The maximum shift of a host atom and outward shift of the neighbours of point defects in crystals that contain sulfur from calculation

For 6 point defects in crystals that contain sulfur I computed the maximum shift of a host atom and outward shift of the neighbours with MACE-MPA-0. The calculations were carried out in MACE, and the table summarizes the results.

```
crystal,crystal structure,defect,max. shift of a host atom (Å),mean outward shift of neighbours (Å)
Be3CdSe3S,R3m,"Cd-on-S antisite, cell of 32 atoms",0.52,0.4
AlGaIn2S6,R3,"Ga-on-In antisite (site 1 of 2), cell of 30 atoms",0.13,-0.1
GaInS3,R3c,"Ga vacancy, cell of 39 atoms",0.23,0.1
HfSeS,–,"Se vacancy, sheet, cell of 35 atoms",0.35,0.3
MgZn2S3,P3m1,"Zn vacancy (site 1 of 2), +1% biaxial strain in the (0001) plane, cell of 23 atoms",0.15,0.0
NdS,rock salt,"Nd vacancy, cell of 31 atoms",0.01,0.0
```

- At 0.52 Å, the maximum shift of a host atom of the Cd-on-S antisite in Be3CdSe3S is the largest in the table. The smallest maximum shift of a host atom, 0.01 Å, belongs to the Nd vacancy in NdS.
- Crystals with a larger maximum shift of a host atom tend to have a larger outward shift of the neighbours as well, although the trend is not strict.
- I find a departure from this tendency in the Ga-on-In antisite in AlGaIn2S6 and the Nd vacancy in NdS. The maximum shift of a host atom is 0.13 Å for the Ga-on-In antisite in AlGaIn2S6 and 0.01 Å for the Nd vacancy in NdS, so it is larger for the Ga-on-In antisite in AlGaIn2S6, yet the outward shift of the neighbours of the Ga-on-In antisite in AlGaIn2S6, -0.1 Å, is smaller than the 0.0 Å of the Nd vacancy in NdS.